Listed below are the band gaps of 12 crystals that contain aluminium, as calculated with r2SCAN using VASP 6.6.1. The column for the mean atomic mass contains no calculated results, since this quantity is determined by the formula.

```json
[
  {"crystal": "TiNb2Al9", "structure": "C2/m", "band gap (eV)": 0.00, "mean atomic mass (u)": 40},
  {"crystal": "BaAlGe", "structure": "P-6m2", "band gap (eV)": 0.00, "mean atomic mass (u)": 79},
  {"crystal": "Al4CuRu", "structure": "Cmmm", "band gap (eV)": 0.00, "mean atomic mass (u)": 45},
  {"crystal": "Al5Co2", "structure": "P6_3/mmc", "band gap (eV)": 0.00, "mean atomic mass (u)": 36},
  {"crystal": "ZrAlC2", "structure": "P4/mmm", "band gap (eV)": 0.00, "mean atomic mass (u)": 36},
  {"crystal": "Al2InBiP2", "structure": "Cm", "band gap (eV)": 0.90, "mean atomic mass (u)": 73},
  {"crystal": "BaAlGeH", "structure": "P3m1", "band gap (eV)": 1.02, "mean atomic mass (u)": 59},
  {"crystal": "Al5Ga3In4As6P6", "structure": "P1", "band gap (eV)": 1.09, "mean atomic mass (u)": 60},
  {"crystal": "Sc3Al3In5BN12", "structure": "P31m", "band gap (eV)": 1.36, "mean atomic mass (u)": 40},
  {"crystal": "Al4As3P", "structure": "Pmm2", "band gap (eV)": 1.66, "mean atomic mass (u)": 45},
  {"crystal": "AlGa4InN6", "structure": "Cm", "band gap (eV)": 2.12, "mean atomic mass (u)": 42},
  {"crystal": "KZr2AlO6", "structure": "Pmmm", "band gap (eV)": 2.68, "mean atomic mass (u)": 34}
]
```

No clear relation between the mean atomic mass and the band gap is apparent in this table.